**Values of volume per atom and density for crystals that contain antimony**

Calculated volume per atom and density are given here for 8 crystals that contain antimony. The method is PET-OMat-S, and the program is UPET 0.3.1. Mean atomic masses come from the chemical formula alone.

```
crystal	structure	volume per atom (Å³)	mean atomic mass (u)	density (g/cm³)
GdSb	rock salt	31.0	140	7.48
OsSbS	P2_1/c	19.0	115	10.03
AlGa2InSb4	R3m	31.7	96	5.03
Al4GaInSb6	P3m1	31.2	85	4.54
Cu5AgSb2	Amm2	16.1	84	8.65
Zn2CdSbP	P4mm	23.7	79	5.55
Ga3In3Sb2N4	P3m1	18.7	71	6.30
GaSbP2	Pmmn	19.7	63	5.33
```

The density and the volume per atom tend to move in opposite directions in this table. Compare GdSb with GaSbP2. The density of GdSb is higher: 7.48 g/cm³ against 5.33 g/cm³. The volume per atom of GdSb is larger: 31.0 Å³ against 19.7 Å³. GdSb is denser than GaSbP2 despite its larger volume per atom. The reason is the mean atomic mass. It is 140 u for GdSb and 63 u for GaSbP2. Density equals this mass divided by the volume per atom. The volume per atom ranges from 16.1 Å³ for Cu5AgSb2 to 31.7 Å³ for AlGa2InSb4.